**Computed values of elastic constant C11, maximum zone-centre phonon frequency without LO shift and longitudinal speed of sound: crystals that contain tin**

Values of elastic constant C11, maximum zone-centre phonon frequency without LO shift and longitudinal speed of sound are given for 18 crystals that contain tin. All were calculated with PET-OMat-S in UPET 0.3.1.

| crystal | structure | C11 (GPa) | max. phonon at Γ, no LO shift (cm⁻¹) | longitudinal speed of sound (km/s) |
|---|---|---|---|---|
| InAu2SnSb | P3m1 | 66.7 | 129.0 | 2.5 |
| FeCu5Sn6 | R-3 | 96.9 | 225.1 | 3.7 |
| Ge3Sn3N8 | P-6 | 151.4 | 810.5 | 5.4 |
| Ge3SnTe4 | R-3m | 75.8 | 157.7 | 3.5 |
| InNiAuSn | P3m1 | 111.5 | 214.0 | 3.5 |
| Co3GeSnS2 | R-3m | 168.5 | 411.0 | 5.1 |
| PbSnS2 | R-3m | 87.8 | 220.0 | 3.8 |
| InAg9Sn2 | P-6m2 | 88.6 | 150.8 | 3.1 |
| CdSnSb2 | R3m | 55.3 | 172.5 | 3.0 |
| Si14GeSn | P-4m2 | 160.4 | 485.2 | 7.4 |
| Ca2SnPCl3 | P4/mmm | 81.8 | 233.8 | 4.7 |
| Si4GeSn | P3m1 | 133.4 | 471.8 | 6.0 |
| Zn2SiSnP4 | I-4 | 114.2 | 443.3 | 5.9 |
| Si2Ge3Sn | I-4m2 | 116.7 | 370.3 | 5.0 |
| ZrSn3S8 | R-3m | 73.7 | 310.8 | 4.1 |
| CuSn | NiAs type | 100.1 | 207.6 | 3.6 |
| FeNiSn2 | P6/mmm | 157.2 | 261.7 | 4.4 |
| La2Ni2Sn | P4/mbm | 83.2 | 145.7 | 3.5 |

A higher elastic constant C11 mostly goes with a higher longitudinal speed of sound in this set. The tendency does not hold in every case. Compare InNiAuSn and Ca2SnPCl3: the former has the higher elastic constant C11 (111.5 GPa against 81.8 GPa), but its longitudinal speed of sound is lower (3.5 km/s against 4.7 km/s). Mean elastic constant C11: 134.4 GPa for the 6 crystals that contain germanium, 93.1 GPa for the rest.